The table lists the Debye temperature, bulk modulus and shear modulus of 15 crystals of space group C222, calculated with PBEsol in VASP. The mean atomic mass column is obtained from the formula, not from the calculations.

<table>
<tr><th>crystal</th><th>mean atomic mass (u)</th><th>elastic Debye temperature (K)</th><th>bulk modulus (GPa)</th><th>shear modulus (GPa)</th></tr>
<tr><td>Al2SbAs</td><td>62.66</td><td>323</td><td>61.8</td><td>33</td></tr>
<tr><td>Sc2TaNbO8</td><td>40.98</td><td>439</td><td>174.2</td><td>49</td></tr>
<tr><td>ZrTi3O8</td><td>30.23</td><td>503</td><td>189.7</td><td>49</td></tr>
<tr><td>Ga2InSb3</td><td>103.26</td><td>226</td><td>48.1</td><td>26</td></tr>
<tr><td>Ti2VGe6</td><td>64.72</td><td>512</td><td>134.9</td><td>106</td></tr>
<tr><td>Al2Ga4P3N3</td><td>38.98</td><td>537</td><td>123.1</td><td>69</td></tr>
<tr><td>AlGa2In3P6</td><td>58.06</td><td>358</td><td>75.2</td><td>40</td></tr>
<tr><td>Ta2MoSi6</td><td>69.60</td><td>588</td><td>205.1</td><td>154</td></tr>
<tr><td>B6SbAsP4</td><td>32.12</td><td>802</td><td>150.8</td><td>137</td></tr>
<tr><td>Sr2TiTaNi2As4</td><td>82.11</td><td>260</td><td>77.0</td><td>31</td></tr>
<tr><td>Cr2WSi6</td><td>50.70</td><td>689</td><td>216.9</td><td>161</td></tr>
<tr><td>NbV2Si6</td><td>40.37</td><td>754</td><td>185.8</td><td>150</td></tr>
<tr><td>HfSi2GeO8</td><td>36.27</td><td>541</td><td>209.6</td><td>72</td></tr>
<tr><td>Ti2NbGe6</td><td>69.38</td><td>504</td><td>139.0</td><td>109</td></tr>
<tr><td>Ti2TaGe6</td><td>79.16</td><td>475</td><td>141.6</td><td>110</td></tr>
</table>

On the whole, the Debye temperature is higher where the shear modulus is higher. Ti2TaGe6 and Al2Ga4P3N3 go against this: Ti2TaGe6 has the higher shear modulus (110 GPa against 69 GPa), yet its Debye temperature is lower (475 K against 537 K).